## Summary of computed maximum atomic spin moment and gap between filled and empty levels for point defects in crystals that contain oxygen

Calculations with B3LYP, carried out in the unnamed code, gave the maximum atomic spin moment and gap between filled and empty levels of 12 point defects in crystals that contain oxygen shown in the table. These calculations were performed on structures previously relaxed with r2SCAN.

```
crystal,crystal structure,defect,max. spin moment of an atom (μB),gap between filled and empty levels (eV)
Ca2Nb2O7,Fd-3m,"Sn-doped, cell of 44 atoms",0.24,0.000
CaCdSi2O6,C2/c,"Cd vacancy, cell of 39 atoms",0.32,0.805
TiO2,Pbcn,"Cl-doped, cell of 24 atoms",0.39,1.333
GaCuO2,R-3m,"Ga vacancy, cell of 27 atoms",0.43,0.000
MgZn2O3,P6_3mc,"Zn vacancy (site 1 of 2), cell of 47 atoms",0.49,0.820
La2Ti2O7,Fd-3m,"Li interstitial, cell of 45 atoms",0.59,1.156
Mg3ZnO4,Pm-3m,"Cu-doped, cell of 32 atoms",0.73,3.005
Sc2AlGaO6,Cm,12.5% Mg,0.74,1.850
KNaLi6Pb2O8,P1,"Pb vacancy (site 1 of 2), cell of 35 atoms",0.77,2.096
LiTaO3,R3c,"Nb-doped, cell of 40 atoms",0.88,1.538
Sr2FeO3,Immm,"Fe vacancy, cell of 29 atoms",3.42,2.274
MnCO3,R-3c,"F interstitial, cell of 41 atoms",4.28,2.945
```

The maximum atomic spin moment was largest for the F interstitial in MnCO3 (4.28 μB) and smallest for Sn-doped Ca2Nb2O7 (0.24 μB). In most cases, a larger maximum atomic spin moment was accompanied by a larger gap between filled and empty levels. An exception was Nb-doped LiTaO3, whose maximum atomic spin moment of 0.88 μB exceeded the 0.73 μB of Cu-doped Mg3ZnO4, while its gap between filled and empty levels of 1.538 eV was smaller than the 3.005 eV of Cu-doped Mg3ZnO4.